For 11 crystals of space group R-3m, the minimum optical phonon frequency, maximum zone-centre phonon frequency without LO shift and mean nearest-neighbour distance were calculated with PBEsol, using VASP 6.6.1, and are given below.

```
crystal,min. optical phonon at Γ (cm⁻¹),"max. phonon at Γ, no LO shift (cm⁻¹)",mean nearest-neighbour distance (Å)
MgSnN2,189.91,585,2.226
Zn2AlGa3O8,126.48,698,1.952
NaLaS2,114.91,242,2.890
Re2W3,113.57,184,2.680
NiRuSi4,90.31,363,2.352
NaBiTe2,72.17,145,3.153
Pd,65.58,201,2.728
CsNaH2,61.04,792,2.684
Cu4Pt,59.10,265,2.524
BaMgC2O6,-81.05,1456,1.529
B2PN,-659.51,776,1.914
```

Crystals with a higher maximum zone-centre phonon frequency without LO shift mostly had a smaller mean nearest-neighbour distance. One counterexample was CsNaH2, whose maximum zone-centre phonon frequency without LO shift of 792 cm⁻¹ was higher than that of MgSnN2, at 585 cm⁻¹. Its mean nearest-neighbour distance, 2.684 Å, was nevertheless larger than the 2.226 Å found for MgSnN2. The largest mean nearest-neighbour distance in the table, 3.153 Å, was found for NaBiTe2. The smallest, 1.529 Å, was found for BaMgC2O6. In the table of phonon frequencies, a negative value was used to record an imaginary frequency, which showed that the structure in this form was not stable.